Minimum direct gap and effective hole mass in crystals that contain gallium

For 13 crystals that contain gallium, the table gives the minimum direct gap and effective hole mass as calculated with GLLB-SC in GPAW 26.7.0. The calculations start from crystal structures that r2SCAN+D3(BJ) has already relaxed.

```json
[
  {"crystal": "Ga2SeS", "structure": "P6_3mc", "minimum direct gap (eV)": 2.329, "hole mass (mₑ)": 0.441},
  {"crystal": "Ga4Se3S", "structure": "Cm", "minimum direct gap (eV)": 2.007, "hole mass (mₑ)": 0.389},
  {"crystal": "Al2Ga6Te3Se3S2", "structure": "Pm", "minimum direct gap (eV)": 1.787, "hole mass (mₑ)": 0.416},
  {"crystal": "GaSe", "structure": "P-6m2", "minimum direct gap (eV)": 1.755, "hole mass (mₑ)": 0.329},
  {"crystal": "GaSe", "structure": "R3m", "minimum direct gap (eV)": 1.749, "hole mass (mₑ)": 0.329},
  {"crystal": "Ga3In3Se4S2", "structure": "Cm", "minimum direct gap (eV)": 1.563, "hole mass (mₑ)": 0.369},
  {"crystal": "Ga6TeSe5", "structure": "Cm", "minimum direct gap (eV)": 1.558, "hole mass (mₑ)": 0.324},
  {"crystal": "Ga3InSe3S", "structure": "P3m1", "minimum direct gap (eV)": 1.459, "hole mass (mₑ)": 0.366},
  {"crystal": "Ga3InSe4", "structure": "Cm", "minimum direct gap (eV)": 1.425, "hole mass (mₑ)": 0.294},
  {"crystal": "Ga4TeSe3", "structure": "P2/m", "minimum direct gap (eV)": 1.369, "hole mass (mₑ)": 0.301},
  {"crystal": "GaInSe2", "structure": "P-6m2", "minimum direct gap (eV)": 1.270, "hole mass (mₑ)": 0.312},
  {"crystal": "GaInSe2", "structure": "P3m1", "minimum direct gap (eV)": 1.174, "hole mass (mₑ)": 0.301},
  {"crystal": "GaIn3Se4", "structure": "P3m1", "minimum direct gap (eV)": 0.974, "hole mass (mₑ)": 0.240}
]
```

On the whole, the crystals with the larger minimum direct gap also have the larger effective hole mass. GaSe (P-6m2) and Ga3In3Se4S2 break the tendency. The minimum direct gap is larger for GaSe (P-6m2) (1.755 eV, against 1.563 eV), while the effective hole mass is smaller for GaSe (P-6m2) (0.329 mₑ, against 0.369 mₑ). The trend fails for Ga3InSe4 and GaInSe2 (P-6m2) too. Here Ga3InSe4 carries the larger minimum direct gap (1.425 eV against 1.270 eV), while the effective hole mass of Ga3InSe4, 0.294 mₑ, is smaller than the 0.312 mₑ of GaInSe2 (P-6m2). On average, the effective hole mass is 0.396 mₑ for the 5 crystals that contain sulfur and 0.304 mₑ for the others. The effective hole mass ranges from 0.240 mₑ for GaIn3Se4 to 0.441 mₑ for Ga2SeS.